### Mean nearest-neighbour distance, density of states near the Fermi level and work function computed for films that contain titanium

Listed below are the mean nearest-neighbour distance, density of states near the Fermi level and work function of 8 films that contain titanium. All values were calculated with LDA using Quantum ESPRESSO.

| crystal | crystal structure | film | mean nearest-neighbour distance (Å) | DOS within 0.2 eV of the Fermi level (states/eV per atom) | work function (eV) |
|---|---|---|---|---|---|
| ZrTiN(100) | Pmn2_1 | 4.7 Å | 2.00 | 1.00 | 3.642 |
| TiVSi4(010) | Amm2 | 5.1 Å | 2.44 | 0.74 | 4.753 |
| TiWCN(11-20) | P3m1 | 4.3 Å | 2.01 | 0.65 | 4.319 |
| TiNiCu(110) | I4mm | 8.7 Å | 2.40 | 0.58 | 4.806 |
| Ti3NbN4(11-20) | R-3m | 6.0 Å | 1.98 | 0.54 | 3.647 |
| ZrTi4N5(110) | I4/mmm | 4.3 Å | 2.04 | 0.53 | 3.006 |
| YTiO3(001) | Pnma | 5.2 Å | 1.96 | 0.51 | 3.248 |
| HfTiN2(110) | P4/mmm | 6.5 Å | 2.10 | 0.44 | 2.734 |

The density of states near the Fermi level mostly increases along with the work function. An exception is TiNiCu(110): its work function is larger than that of ZrTiN(100) (4.806 eV against 3.642 eV), yet its density of states near the Fermi level is lower (0.58 states/eV per atom against 1.00 states/eV per atom). The largest work function in the table is found for TiNiCu(110) (4.806 eV), the smallest for HfTiN2(110) (2.734 eV).